# Worked example: band gap and formation energy of crystals of space group P6_3mc

Using VASP at the rev-vdW-DF2 level, we computed the band gap and formation energy of 9 crystals of space group P6_3mc. The table collects these results.

<table>
<tr><th>crystal</th><th>band gap (eV)</th><th>formation energy (eV/atom)</th></tr>
<tr><td>Si3GeC2</td><td>0.00</td><td>0.132</td></tr>
<tr><td>ReSeS</td><td>0.00</td><td>-0.250</td></tr>
<tr><td>HgPbSeS</td><td>0.56</td><td>-0.269</td></tr>
<tr><td>VTe2</td><td>0.00</td><td>-0.302</td></tr>
<tr><td>PtSeS</td><td>0.19</td><td>-0.408</td></tr>
<tr><td>SnSeS</td><td>0.55</td><td>-0.412</td></tr>
<tr><td>MoTeS</td><td>0.45</td><td>-0.597</td></tr>
<tr><td>ZnIn2S4</td><td>0.15</td><td>-0.672</td></tr>
<tr><td>LuAuGe</td><td>0.00</td><td>-0.769</td></tr>
</table>

- The formation energy ranges from -0.769 eV/atom for LuAuGe to 0.132 eV/atom for Si3GeC2.
- We looked for a link between the formation energy and the band gap in this table and found none that is clear.
- Compare PtSeS and SnSeS. The formation energy hardly differs (-0.408 eV/atom against -0.412 eV/atom), while the band gap differs clearly (0.19 eV against 0.55 eV).